### Calculated distance to the site's neighbours and change in volume per atom of tin-doped crystals

Listed are 11 tin-doped crystals and their distance to the site's neighbours and change in volume per atom. The calculations used PET-OMat-S and were carried out in UPET.

| crystal | crystal structure | defect | mean distance to neighbours (Å) | change in volume (%) |
|---|---|---|---|---|
| Nb3Ga | Pm-3n | Sn-doped, cell of 32 atoms | 2.98 | 1.106 |
| AlIn2SbP2 | Imm2 | Sn-doped, cell of 30 atoms | 2.74 | −0.081 |
| AlAs | wurtzite | Sn-doped, cell of 48 atoms | 2.65 | 1.015 |
| Al4As3P | Pmm2 | Sn-doped, cell of 32 atoms | 2.62 | 2.024 |
| AlTlAsP | P3m1 | Sn-doped, cell of 36 atoms | 2.60 | −0.117 |
| Si3Ge | P-3m1 | Sn-doped, cell of 32 atoms | 2.54 | 1.598 |
| FeSi | CsCl type | Sn-doped, cell of 32 atoms | 2.49 | 3.072 |
| GaInBAs3 | P3m1 | Sn-doped, cell of 24 atoms | 2.49 | 1.101 |
| BAs | zinc blende | Sn-doped, cell of 54 atoms | 2.44 | 3.435 |
| YAlGaInO6 | R3 | Sn-doped, cell of 40 atoms | 2.18 | 0.414 |
| ScZnInO4 | R3m | Sn-doped, cell of 28 atoms | 2.18 | 0.500 |

Taken as a group, the 4 crystals that contain indium have a mean distance to the site's neighbours of 2.40 Å. The remaining crystals have a mean of 2.62 Å. Between the change in volume per atom and the distance to the site's neighbours, this table shows no clear connection.